## Young's modulus and mean nearest-neighbour distance for crystals of space group Pm-3m: calculated values

The following table holds calculated values of the Young's modulus and mean nearest-neighbour distance for 13 crystals of space group Pm-3m. The calculations were done with LDA in GPAW.

| crystal | Young's modulus (GPa) | mean nearest-neighbour distance (Å) |
|---|---|---|
| CeB6 | 313 | 1.808 |
| Ti3InN4 | 403 | 2.151 |
| Mg3CdO4 | 242 | 2.170 |
| HfNb3C4 | 541 | 2.227 |
| Zr4PN3 | 346 | 2.357 |
| Ca3PN | 142 | 2.501 |
| Ca3AsN | 139 | 2.521 |
| Ca3SbN | 134 | 2.573 |
| Ca3BiN | 128 | 2.593 |
| LaSc3P4 | 144 | 2.712 |
| Sc4SbAs3 | 134 | 2.731 |
| Y4P3S | 167 | 2.759 |
| Mg3PbSe4 | 95 | 2.809 |

The mean nearest-neighbour distance and the Young's modulus broadly run in opposite directions: the crystals with a larger mean nearest-neighbour distance mostly have a lower Young's modulus. This does not hold for Y4P3S and Ca3SbN. The mean nearest-neighbour distance of Y4P3S is larger (2.759 Å against 2.573 Å), but its Young's modulus is higher, at 167 GPa against 134 GPa. When one element is exchanged for heavier members of the same group, as in Ca3PN 142 GPa, Ca3AsN 139 GPa, Ca3SbN 134 GPa, Ca3BiN 128 GPa, the Young's modulus falls at each step.